This memo collects calculated surface energy and mean nearest-neighbour distance for 16 films with (11-20) faces. The calculations were run with PET-OMat-S in UPET.

| crystal | crystal structure | film | surface energy (J/m²) | mean nearest-neighbour distance (Å) |
|---|---|---|---|---|
| RuMo(11-20) | WC type | 5.5 Å | 2.55 | 2.61 |
| LiAlO2(11-20) | R-3m | 8.4 Å | 1.97 | 1.89 |
| TaAlSiC(11-20) | R3m | 4.6 Å | 1.79 | 2.18 |
| Al6NiPt3(11-20) | P3m1 | 6.2 Å | 1.37 | 2.50 |
| NbSi2B(11-20) | R3m | 4.7 Å | 1.25 | 2.18 |
| MgZnO2(11-20) | R3m | 8.1 Å | 1.12 | 1.94 |
| AlAg(11-20) | WC type | 7.3 Å | 0.83 | 2.71 |
| Al5AsP4(11-20) | R3m | 7.8 Å | 0.83 | 2.36 |
| ScAlP2(11-20) | P3m1 | 6.0 Å | 0.75 | 2.39 |
| SrGe2(11-20) | CdI2 type | 6.2 Å | 0.60 | 2.84 |
| Ga3As2P(11-20) | P3m1 | 7.9 Å | 0.58 | 2.42 |
| CdGeN2(11-20) | P3m1 | 9.8 Å | 0.46 | 1.93 |
| AlGaSbAs(11-20) | P3m1 | 4.2 Å | 0.42 | 2.48 |
| In4As2PN(11-20) | R3m | 4.1 Å | 0.29 | 2.40 |
| MgZnTe2(11-20) | R3m | 8.8 Å | 0.25 | 2.67 |
| Be3CdSeS3(11-20) | R3m | 9.0 Å | 0.11 | 2.17 |

Of the crystals in the table, SrGe2(11-20) has the largest mean nearest-neighbour distance, at 2.84 Å, and LiAlO2(11-20) has the smallest, at 1.89 Å. No consistent pattern links the mean nearest-neighbour distance to the surface energy here. NbSi2B(11-20) and Be3CdSeS3(11-20) have nearly the same mean nearest-neighbour distance (2.18 Å and 2.17 Å), yet their values of surface energy differ clearly: 1.25 J/m² and 0.11 J/m².